The table below holds the mean nearest-neighbour distance and product of resistivity and mean free path of 12 crystals of two elements. All values were calculated with PBE in VASP.

```
crystal           mean nearest-neighbour distance (Å)  resistivity × mean free path (×10⁻¹⁶ Ω m²)
SnPb (P4/mmm)                                   3.480                                       8.421
TaNb (P4/nmm)                                   2.866                                       4.599
MnSb (NiAs type)                                2.747                                      10.314
WSi (WC type)                                   2.527                                      18.249
CoTc (P4/mmm)                                   2.572                                       4.794
NiIr (Pmmm)                                     2.497                                       6.047
Ti5Al (P-62m)                                   2.833                                      17.387
NbAl (I4_1/amd)                                 2.787                                      13.218
RhRu2 (Immm)                                    2.671                                       4.773
MnNi (CsCl type)                                2.529                                       8.160
MoB (Cmcm)                                      2.087                                       7.196
CdAg (R-3m)                                     2.930                                       9.225
```

In the table, the largest product of resistivity and mean free path belongs to WSi (18.249 ×10⁻¹⁶ Ω m²) and the smallest product of resistivity and mean free path to TaNb (4.599 ×10⁻¹⁶ Ω m²). In this table, the product of resistivity and mean free path and the mean nearest-neighbour distance show no clear connection.